**Crystals that contain caesium and their computed effective electron mass, formation energy and band gap**

Using CP2K 2026.2 with PBE+D3, the effective electron mass, formation energy and band gap were calculated for 12 crystals that contain caesium, and the table below presents them side by side.

| crystal | electron mass (mₑ) | formation energy (eV/atom) | band gap (eV) |
|---|---|---|---|
| Cs3HI2 (P4/mmm) | 0.54 | −1.19 | 2.880 |
| Cs2GeSnBrCl5 (Pmmm) | 0.15 | −1.55 | 0.645 |
| Cs2Pb2I3Br2Cl (Fmmm) | 0.15 | −1.49 | 1.302 |
| Cs2Pb2IBr2Cl3 (Fmmm) | 0.21 | −1.61 | 1.588 |
| Cs3RbBr2Cl2 (I4/mmm) | 0.41 | −2.06 | 4.333 |
| CsPbI3 (cubic perovskite) | 0.14 | −1.35 | 1.086 |
| Cs2GeSnBr3Cl3 (Pmmm) | 0.13 | −1.51 | 0.443 |
| CsRb3Br2Cl2 (I4/mmm) | 0.41 | −2.05 | 4.368 |
| Cs2GeSnBr4Cl2 (Pmmm) | 0.18 | −1.47 | 0.377 |
| Cs2GeSnCl6 (P4/mmm) | 0.21 | −1.57 | 0.659 |
| CsGeI3 (cubic perovskite) | 0.07 | −1.16 | 0.370 |
| CsRbCaZnBr6 (F-43m) | 0.31 | −1.88 | 2.491 |

- The effective electron mass ranges from 0.07 mₑ for CsGeI3 up to 0.54 mₑ for Cs3HI2, so these two crystals mark the smallest and the largest effective electron mass in the table.
- On the whole, the band gap and the effective electron mass rise together: where the band gap is larger, the effective electron mass is mostly larger too, with some exceptions.
- A counterexample is provided by CsPbI3, whose band gap of 1.086 eV is larger than the 0.377 eV of Cs2GeSnBr4Cl2, while its effective electron mass (0.14 mₑ) is nevertheless smaller than the 0.18 mₑ of Cs2GeSnBr4Cl2.
- Grouping the table in two, the 3 crystals that contain rubidium reach a mean effective electron mass of 0.38 mₑ, and the other crystals one of 0.20 mₑ.